### Crystals of four elements: minimum optical phonon frequency, volume per atom and density

The entries in the table are the minimum optical phonon frequency, volume per atom and density of 8 crystals of four elements, computed with MACE-MPA-0 in MACE 0.3.16.

```
crystal	structure	min. optical phonon at Γ (cm⁻¹)	volume per atom (Å³)	density (g/cm³)
HfTa3As2C2	P3m1	51	14.592	12.7
Zn2FeRu3Pb2	I4mm	-27	16.347	11.5
ZrTiPb2O6	I4/m	-94	13.550	8.0
La2CdGeO6	P4/mmm	-205	13.410	6.9
AlFeBi2O6	Amm2	62	14.328	6.9
MgZn2HgO4	Ima2	27	14.394	6.1
Ba2ScNbO6	P4/mmm	-182	14.568	5.8
MgCd4Te4S	Cm	31	33.954	5.0
```

Of the crystals listed, HfTa3As2C2 has the highest density, 12.7 g/cm³, and MgCd4Te4S the lowest, 5.0 g/cm³. For these crystals, the density and the minimum optical phonon frequency appear to be unrelated. Taking the 5 crystals that contain oxygen as one group and the rest as another, the mean density comes to 6.7 g/cm³ and 9.7 g/cm³.

In the table, imaginary phonon frequencies are listed as negative numbers. Where one appears, the structure cannot be considered stable in this form. Calculations of this kind cannot tell us whether all of these crystals can actually be made, and some of them exist only on paper.